### Calculated ionisation energy and electron affinity of single layers

Below are the ionisation energy and electron affinity of 11 single layers, all calculated in VASP 6.6.1 at the LDA level. Each structure was first relaxed with PBE+D3(BJ).

\begin{tabular}{lrr}
\hline
crystal & ionisation energy (eV) & electron affinity (eV) \\
\hline
NaNbCl6 & 7.8 & 5.59 \\
BiClO & 7.7 & 5.02 \\
TiSn2S6 & 6.5 & 6.09 \\
Hf2TiSnS8 & 6.5 & 5.98 \\
SnSeS & 6.3 & 5.60 \\
PtSnSe2S2 & 6.1 & 5.01 \\
Bi2TeSe2 & 6.1 & 5.04 \\
Bi4TeSe5 & 6.1 & 5.26 \\
NbS2Cl2 & 5.8 & 4.26 \\
GaInTeSe & 5.7 & 4.50 \\
GaTe & 5.5 & 4.12 \\
\hline
\end{tabular}

At the extremes of electron affinity stand TiSn2S6 with 6.09 eV and GaTe with 4.12 eV. Broadly, electron affinity and ionisation energy rise together, so a larger electron affinity usually means a higher ionisation energy. The trend fails for SnSeS against BiClO. With the larger electron affinity (5.60 eV against 5.02 eV), SnSeS has the lower ionisation energy (6.3 eV against 7.7 eV). Averaged over the 4 crystals that contain tin, the electron affinity is 5.67 eV, against 4.83 eV for the remainder.